**Mean nearest-neighbour distance and density for a set of crystals of space group P6_3/mmc**

Please find below the mean nearest-neighbour distance and density of 12 crystals of space group P6_3/mmc, which I calculated with PBEsol in Quantum ESPRESSO 7.5. The mean atomic mass is simply derived from the formula and is not a calculated result.

```
crystal  mean nearest-neighbour distance (Å)  mean atomic mass (u)  density (g/cm³)
HfTa3C2                               2.3304                124.23           14.662
Cu3Au                                 2.5638                 96.90           12.615
WMo2N3                                2.1584                 69.63           11.748
NiAuO2                                1.9711                 71.92           10.707
YNbN2                                 2.2592                 52.46            7.320
Zr2CS                                 2.3945                 56.63            6.262
Cr4AlN3                               2.0621                 34.62            5.956
Ti2SnP                                2.5089                 61.35            5.824
ScInO3                                2.0777                 41.55            5.427
LaScO3                                2.1191                 46.37            5.209
LiGaO2                                1.8237                 27.17            4.166
K3Sb                                  3.4876                 59.76            2.416
```

The density and the mean atomic mass tend to rise together: crystals with a higher density mostly show a higher mean atomic mass. For Cr4AlN3 and K3Sb the tendency is reversed. The density is 5.956 g/cm³ for Cr4AlN3 and 2.416 g/cm³ for K3Sb, while the mean atomic mass is 34.62 u and 59.76 u, so that the mean atomic mass of Cr4AlN3 is lower despite its higher density. The lower density of K3Sb compared with Cr4AlN3 comes from the space its atoms occupy. Each takes up 41.1 Å³ on average, against 9.7 Å³, and this outweighs their greater mass. The density is highest for HfTa3C2 and lowest for K3Sb, at 14.662 g/cm³ and 2.416 g/cm³.